Below are densities of states near the Fermi level for 7 crystals of space group Amm2. The values come from LDA (VWN) calculations run in FLEUR. Before these calculations, all structures had been relaxed with PBEsol. The mean atomic mass is not a calculated result. It follows from the formula.

```
crystal,mean atomic mass (u),DOS within 0.2 eV of the Fermi level (states/eV per atom)
TiVSi4,35,0.5
TiNbAl3NiRu4,68,0.4
Y2Mn2AlSb,73,1.3
Al4CoNiPt2,77,0.4
Ni2Pd3PtSi3,80,0.2
Ta2Si3Ge,86,0.3
ZnCd5BiAsP2,97,0.1
```

1.3 states/eV per atom for Y2Mn2AlSb is the highest density of states near the Fermi level listed. The lowest is 0.1 states/eV per atom, for ZnCd5BiAsP2. Crystals with a higher density of states near the Fermi level mostly have a lower mean atomic mass. Against the trend, Y2Mn2AlSb has a higher density of states near the Fermi level than TiVSi4, 1.3 states/eV per atom against 0.5 states/eV per atom, and a mean atomic mass that is higher, 73 u against 35 u. Averaged over the 3 crystals that contain aluminium, the density of states near the Fermi level comes to 0.7 states/eV per atom. Over the others it comes to 0.3 states/eV per atom.